Minimum direct gaps of crystals of space group P3m1

We calculate the minimum direct gaps of 7 crystals of space group P3m1. We use evGW0@PBEsol and run the calculations in VASP 6.6.1. The table below shows the results. r2SCAN provides the relaxed structures. The calculations here start from them. The column of mean atomic mass needs no calculation. The formula determines it.

```
crystal,minimum direct gap (eV),mean atomic mass (u)
ScAl3N4,4.7,23
GaAl3N4,5.1,26
B3AsP2,3.6,28
Al3InN4,2.8,31
MgZn2O3,3.2,34
MgSn2O3,2.7,52
B3Sb2As,1.8,58
```

The minimum direct gap ranges from 1.8 eV for B3Sb2As to 5.1 eV for GaAl3N4. The mean atomic mass and the minimum direct gap tend to move in opposite directions. A higher mean atomic mass usually goes with a smaller minimum direct gap.

An exception is GaAl3N4 against ScAl3N4: GaAl3N4 has the higher mean atomic mass of the two (26 u against 23 u), yet its minimum direct gap of 5.1 eV is larger than that of ScAl3N4 (4.7 eV). The mean minimum direct gap is 4.2 eV for the 3 crystals that contain aluminium and 2.8 eV for all others.